I calculated the elastic constant C13, Poisson's ratio and elastic constant C33 of 11 crystals that contain phosphorus with MACE-MPA-0, using MACE 0.3.16, and collect the results in the table below.

| crystal | C13 (GPa) | Poisson's ratio | C33 (GPa) |
|---|---|---|---|
| SrCa2BiP (P4/mmm) | 7.9 | 0.380 | 61.6 |
| InBP2 (R3m) | 76.2 | 0.358 | 180.0 |
| Al5AsP3N (R3m) | 65.5 | 0.348 | 193.6 |
| In3SbP2 (P3m1) | 34.6 | 0.331 | 89.1 |
| GaBP2 (P3m1) | 62.0 | 0.288 | 248.7 |
| Al3GaPN3 (P3m1) | 91.5 | 0.285 | 275.3 |
| KScPBr (R3m) | 22.0 | 0.285 | 62.7 |
| Ga3AsP2 (P3m1) | 43.5 | 0.274 | 146.2 |
| B2AsP (P-4m2) | 129.6 | 0.271 | 235.8 |
| MnP2O6 (P-31m) | 63.0 | 0.264 | 252.6 |
| TaPO5 (P4/nmm) | 59.8 | 0.262 | 165.1 |

The elastic constant C33 and the elastic constant C13 broadly go together in this table. A higher elastic constant C33 usually comes with a higher elastic constant C13. This does not hold for GaBP2 and InBP2. Although GaBP2 has the higher elastic constant C33 (248.7 GPa against 180.0 GPa), its elastic constant C13 (62.0 GPa) is lower than that of InBP2 (76.2 GPa).

The calculated elastic constant C13 is lowest for SrCa2BiP, with 7.9 GPa, and highest for B2AsP, with 129.6 GPa. Of the crystals in the table, 3 contain boron. Their elastic constant C13 averages 89.3 GPa, against 48.5 GPa for all others.